Below you'll find maximum zone-centre phonon frequency without LO shift and mean nearest-neighbour distance for 14 crystals that contain selenium. These are calculated values. I used SIESTA with vdW-DF-C09. The mean atomic mass follows from the formula alone. The calculations don't give it.

<table>
<tr><th>crystal</th><th>structure</th><th>mean atomic mass (u)</th><th>max. phonon at Γ, no LO shift (cm⁻¹)</th><th>mean nearest-neighbour distance (Å)</th></tr>
<tr><td>TlSe</td><td>I4/mcm</td><td>141.68</td><td>189</td><td>2.9109</td></tr>
<tr><td>CdPbSeS</td><td>R3m</td><td>107.66</td><td>209</td><td>2.8272</td></tr>
<tr><td>Ge3Te2Se</td><td>P3m1</td><td>92.01</td><td>198</td><td>2.8219</td></tr>
<tr><td>In2TeSe</td><td>R3m</td><td>109.05</td><td>214</td><td>2.7641</td></tr>
<tr><td>HfSe2</td><td>CdI2 type</td><td>112.14</td><td>219</td><td>2.6688</td></tr>
<tr><td>CdSe</td><td>zinc blende</td><td>95.69</td><td>181</td><td>2.6552</td></tr>
<tr><td>CdSe</td><td>wurtzite</td><td>95.69</td><td>196</td><td>2.6283</td></tr>
<tr><td>Sn2Se3S</td><td>Fmm2</td><td>84.40</td><td>326</td><td>2.6128</td></tr>
<tr><td>GeSe2</td><td>CdI2 type</td><td>76.86</td><td>276</td><td>2.6092</td></tr>
<tr><td>TiSe</td><td>NiAs type</td><td>63.42</td><td>270</td><td>2.5995</td></tr>
<tr><td>TiSe2</td><td>CdI2 type</td><td>68.60</td><td>308</td><td>2.5496</td></tr>
<tr><td>WMoSe4</td><td>P-6m2</td><td>99.28</td><td>346</td><td>2.5493</td></tr>
<tr><td>Cu2ZnSnSe4</td><td>I-42m</td><td>78.38</td><td>225</td><td>2.4546</td></tr>
<tr><td>CoPtSeO</td><td>R3m</td><td>87.25</td><td>618</td><td>2.0583</td></tr>
</table>

Of all these crystals, CoPtSeO has the highest maximum zone-centre phonon frequency without LO shift and CdSe (zinc blende) the lowest. The values are 618 cm⁻¹ and 181 cm⁻¹. If you sort by mean nearest-neighbour distance, the maximum zone-centre phonon frequency without LO shift mostly drops as you go. A larger mean nearest-neighbour distance tends to mean a lower maximum zone-centre phonon frequency without LO shift. The trend breaks for CdPbSeS and CdSe (zinc blende). Their mean nearest-neighbour distances are 2.8272 Å and 2.6552 Å, their maximum zone-centre phonon frequencies without LO shift 209 cm⁻¹ and 181 cm⁻¹. So CdPbSeS has the larger mean nearest-neighbour distance but a higher maximum zone-centre phonon frequency without LO shift.